Maximum atomic spin moment and band gap for a set of crystals that contain oxygen

This section reports maximum atomic spin moment and band gap of 16 crystals that contain oxygen, computed with HSEsol in VASP 6.6.1. The input structures were relaxed with r2SCAN prior to this work. The mean atomic mass requires no calculation beyond the formula of each crystal.

| crystal | structure | max. spin moment of an atom (μB) | band gap (eV) | mean atomic mass (u) |
|---|---|---|---|---|
| La3TiO6 | P-62m | 0.675 | 0.00 | 56 |
| Y3TiO6 | P-62m | 0.724 | 0.00 | 41 |
| LiV2O5 | Pnma | 0.982 | 2.51 | 24 |
| VSn3O8 | Immm | 1.002 | 2.96 | 45 |
| HfTiV2O8 | P1 | 1.022 | 1.93 | 38 |
| Ca2RuO4 | Cmce | 1.510 | 0.00 | 35 |
| KMgNiIO6 | P312 | 1.690 | 3.95 | 34 |
| MgNiO2 | R-3m | 1.699 | 4.67 | 29 |
| NiWO4 | P2/c | 1.718 | 3.23 | 51 |
| La3VO6 | P-62m | 1.800 | 2.04 | 56 |
| CrPO4 | Cmcm | 2.894 | 3.44 | 24 |
| Fe3SO6 | R3 | 4.017 | 0.00 | 30 |
| Sr2FeBiO6 | P4/mmm | 4.123 | 0.00 | 54 |
| Sr2MnO3 | C2/c | 4.360 | 2.27 | 46 |
| MnWO4 | P2/c | 4.547 | 2.56 | 50 |
| MnGeO3 | R3c | 4.571 | 2.20 | 35 |

Within this set, the band gap does not follow the maximum atomic spin moment in any evident way.